This covers 12 crystals that contain tellurium. The minimum optical phonon frequency, minimum direct gap and maximum zone-centre phonon frequency without LO shift in the table were all obtained from r2SCAN+D3(BJ) calculations in the unnamed code.

| crystal | structure | min. optical phonon at Γ (cm⁻¹) | minimum direct gap (eV) | max. phonon at Γ, no LO shift (cm⁻¹) |
|---|---|---|---|---|
| Te2C | Pa-3 | 17.9 | 1.5 | 1116.2 |
| AsTeS2 | P1 | 42.2 | 1.2 | 374.2 |
| MoTeSe | P-6m2 | 25.3 | 0.5 | 342.1 |
| SrZrTeO2 | P4/mmm | −171.4 | 2.3 | 331.4 |
| Ga4Te3Se | Pm | 49.9 | 0.9 | 291.5 |
| In4Te2SeS | P3m1 | 16.9 | 0.5 | 237.2 |
| As4Te4SeS | P2/m | 15.3 | 0.8 | 229.0 |
| As2Te3 | C2/m | 38.2 | 0.7 | 203.7 |
| InSbTeSe2 | R3m | 42.2 | 0.6 | 196.7 |
| BiTeI | P6_3mc | 16.1 | 1.5 | 156.9 |
| BiTeBr | Pnma | 18.4 | 1.5 | 153.9 |
| BiTeI | P3m1 | 60.6 | 1.5 | 152.9 |

As far as this table goes, the minimum optical phonon frequency doesn't follow the minimum direct gap in any consistent way. The mean minimum direct gap is 0.7 eV among the 5 crystals that contain selenium and 1.5 eV among the remaining ones. One thing to keep in mind with these phonon frequencies: the negative ones stand for imaginary frequencies, which point to the structure being unstable in this form.